# A computational survey of minimum direct gaps in crystals that contain sulfur

The minimum direct gaps of 9 crystals that contain sulfur were determined by vdW-DF calculations in SIESTA and are presented below. The geometries used here were obtained from an earlier relaxation with PBE+D3(BJ). Values of the mean atomic mass follow from the formula of each crystal and are not calculation results.

| crystal | minimum direct gap (eV) | mean atomic mass (u) |
|---|---|---|
| WMo3Se5S3 (P3m1) | 1.273 | 80 |
| SnSeS (Cm) | 0.919 | 77 |
| WMoSe2S2 (Pm) | 1.519 | 84 |
| WMo3Se4S4 (P3m1) | 1.054 | 76 |
| LaBiS2O (P4/nmm) | 0.944 | 86 |
| TiSn2S6 (P-3m1) | 0.581 | 53 |
| W3MoSe4S4 (P3m1) | 1.255 | 91 |
| LiScS2 (P3m1) | 1.370 | 29 |
| Mo2TeS3 (Cm) | 1.321 | 69 |

Of all entries, WMoSe2S2 shows the largest minimum direct gap, 1.519 eV, whereas the minimum direct gap of TiSn2S6, 0.581 eV, is the smallest. The present results reveal no clear association between mean atomic mass and minimum direct gap. For the 5 entries that contain molybdenum, the mean minimum direct gap amounts to 1.284 eV, as against 0.954 eV for the rest.

The present calculations do not address whether each of these crystals can be prepared, and certain of them are purely hypothetical.